The table lists the distance to the site's neighbours and change in volume per atom of 7 point defects in crystals that contain niobium, calculated with r2SCAN+D3(BJ) in the unnamed plane-wave code.

| crystal | crystal structure | defect | mean distance to neighbours (Å) | change in volume (%) |
|---|---|---|---|---|
| TiNbAl6 | C2/m | Ge-doped, cell of 24 atoms | 2.808 | −0.41 |
| NbAu2 | P6/mmm | V-doped, cell of 27 atoms | 2.965 | −0.25 |
| NbMo3S8 | Pmm2 | 3.12% P | 2.418 | −0.23 |
| NbMoS4 | Cm | As-doped, cell of 36 atoms | 2.572 | −0.09 |
| Nb6AsP5 | C2 | Zr-doped, cell of 60 atoms | 2.591 | 0.54 |
| TiNbB2 | Amm2 | Mg-doped, cell of 28 atoms | 2.457 | 0.58 |
| LiNbO3 | R3c | Bi-doped, cell of 40 atoms | 2.087 | 1.13 |

Crystals with a larger distance to the site's neighbours tend to have a smaller change in volume per atom. Zr-doped Nb6AsP5 and NbMo3S8 with 3.12% P depart from this tendency. Zr-doped Nb6AsP5 has the larger distance to the site's neighbours (2.591 Å against 2.418 Å), yet its change in volume per atom (0.54 %) is larger than that of NbMo3S8 with 3.12% P (−0.23 %). The change in volume per atom ranges from −0.41 % for Ge-doped TiNbAl6 to 1.13 % for Bi-doped LiNbO3.